# Calculated Young's modulus and transverse speed of sound for crystals of three elements

Here we look at 11 crystals of three elements. Their Young's modulus and transverse speed of sound were calculated with GFN1-xTB in tblite 0.8.0 and are given in the table.

```
crystal    structure  Young's modulus (GPa)  transverse speed of sound (km/s)
VGa3O7           R3m                   68.6                             2.282
Si6Ge5Sn          Cm                   91.0                             3.030
HfV3C4          C2/m                  272.7                             3.549
Ti3CN2          C2/m                  302.3                             4.652
Si3Ge5Sn4         Cm                   68.3                             2.291
Si5SnN8          I-4                  193.5                             4.259
Al5SbP4         Imm2                   88.2                             3.441
B4PN3          P-43m                  566.7                             8.582
ScGa3O6          R-3                   74.1                             2.151
Si2SnN4         Imma                  383.7                             5.303
Al3GaP4           Pm                   91.8                             3.725
```

The Young's modulus and the transverse speed of sound mostly rise together here. Not every pair fits. ScGa3O6 has a Young's modulus of 74.1 GPa and Si3Ge5Sn4 one of 68.3 GPa, so the Young's modulus of ScGa3O6 is higher, but the transverse speed of sound of ScGa3O6 is lower: 2.151 km/s, compared with 2.291 km/s for Si3Ge5Sn4. Of the crystals in the table, B4PN3 has the highest Young's modulus, at 566.7 GPa, and Si3Ge5Sn4 has the lowest Young's modulus, at 68.3 GPa.